Band gaps of crystals of three elements

For this table we took 10 crystals of three elements and ran HSE06+D3(BJ) calculations in VASP to get their band gaps. The geometries came from an earlier relaxation with PBEsol. The mean atomic mass in the table was not a calculated result. It followed directly from the formula.

```
crystal   structure  band gap (eV)  mean atomic mass (u)
In3AsP2      Cmc2_1          1.204                    80
Ga2InN3       P-3m1          1.710                    49
LaAlO3         R-3c          5.543                    43
SnPbC2        P-4m2          0.507                    87
Ga2BiAs       P-4m2          0.000                   106
GePbC2        P-4m2          1.285                    76
Ga4InAs5        I-4          1.159                    77
RbAgS        P4/nmm          1.730                    75
RbNaS        P4/nmm          3.492                    47
In3SbP2      C222_1          0.939                    88
```

We saw band gap run against mean atomic mass in the main, so that a higher mean atomic mass usually went with a smaller band gap. Take In3AsP2 and Ga4InAs5. In3AsP2 had a higher mean atomic mass (80 u vs. 77 u) but a larger band gap (1.204 eV vs. 1.159 eV), which went against the trend. Averaged over the 3 crystals that contain arsenic, the band gap came to 0.788 eV, and over the rest to 2.172 eV.